### Table of mean nearest-neighbour distance, density of states near the Fermi level and density for crystals of three elements

Listed are 8 crystals of three elements with their mean nearest-neighbour distance, density of states near the Fermi level and density, as calculated with PW91 in SIESTA 5.4.2. The mean atomic mass follows directly from the composition and is not a result of the calculations.

| crystal | structure | mean nearest-neighbour distance (Å) | mean atomic mass (u) | DOS within 0.2 eV of the Fermi level (states/eV per atom) | density (g/cm³) |
|---|---|---|---|---|---|
| LiLaAg2 | P4/mmm | 3.111 | 90.4 | 0.7 | 6.489 |
| LuPdGe | P6_3mc | 2.697 | 118.0 | 0.7 | 10.152 |
| CoNiSn2 | Pnnm | 2.594 | 88.8 | 0.6 | 8.428 |
| YNi2Si2 | I4/mmm | 2.462 | 52.5 | 0.6 | 5.762 |
| Zr5TaC4 | P3m1 | 2.254 | 68.5 | 0.5 | 7.367 |
| NaNbO2 | P3m1 | 2.179 | 37.0 | 0.5 | 5.237 |
| NaTiO3 | P4mm | 1.977 | 23.8 | 0.6 | 2.920 |
| B2SbN | R3m | 1.803 | 39.3 | 0.2 | 5.224 |

LiLaAg2 has the largest mean nearest-neighbour distance in the table, at 3.111 Å, and B2SbN the smallest, at 1.803 Å. Mean atomic mass and mean nearest-neighbour distance tend to rise together, a higher mean atomic mass mostly going with a larger mean nearest-neighbour distance. Although the mean atomic mass of LuPdGe is higher than that of LiLaAg2 (118.0 u against 90.4 u), its mean nearest-neighbour distance is smaller (2.697 Å against 3.111 Å).

Measured volumes are usually slightly smaller than those from PW91, so its densities are slightly too low.